The density and mean nearest-neighbour distance of 13 crystals that contain gallium in this table come from PBE calculations in GPAW. Unlike the other columns, mean atomic mass needs no calculation beyond the formula.

<table>
<tr><th>crystal</th><th>density (g/cm³)</th><th>mean atomic mass (u)</th><th>mean nearest-neighbour distance (Å)</th></tr>
<tr><td>LiGaSe2 (I-42d)</td><td>4.0</td><td>58.65</td><td>2.48</td></tr>
<tr><td>Ga2InP3 (P3m1)</td><td>4.2</td><td>57.86</td><td>2.42</td></tr>
<tr><td>GaIn4CuS8 (F-43m)</td><td>4.6</td><td>60.64</td><td>2.43</td></tr>
<tr><td>ScGaO3 (R3c)</td><td>4.9</td><td>32.54</td><td>2.00</td></tr>
<tr><td>AlGaIn2As4 (Pmm2)</td><td>4.9</td><td>78.25</td><td>2.54</td></tr>
<tr><td>Li4GaTl3Se8 (R3m)</td><td>5.1</td><td>83.90</td><td>2.51</td></tr>
<tr><td>Ga2TeSe (Pbcm)</td><td>5.4</td><td>86.50</td><td>2.72</td></tr>
<tr><td>Ga2AsN (P-4m2)</td><td>5.5</td><td>57.09</td><td>2.18</td></tr>
<tr><td>Ga3AsN2 (P3m1)</td><td>5.6</td><td>52.02</td><td>2.07</td></tr>
<tr><td>Mn2Al2GaGe (P4mm)</td><td>5.6</td><td>51.03</td><td>2.56</td></tr>
<tr><td>Ga2InBi2As (Cm)</td><td>6.5</td><td>124.52</td><td>2.64</td></tr>
<tr><td>LaGa2FePt (I-4m2)</td><td>9.1</td><td>105.86</td><td>2.67</td></tr>
<tr><td>Ta3Ga2 (P4/mbm)</td><td>13.4</td><td>136.46</td><td>2.59</td></tr>
</table>

Where the mean nearest-neighbour distance is larger, the mean atomic mass is usually higher too. The trend fails for Mn2Al2GaGe against GaIn4CuS8. Mean nearest-neighbour distance: 2.56 Å and 2.43 Å. Mean atomic mass: 51.03 u and 60.64 u. So Mn2Al2GaGe has the larger mean nearest-neighbour distance, yet its mean atomic mass is lower.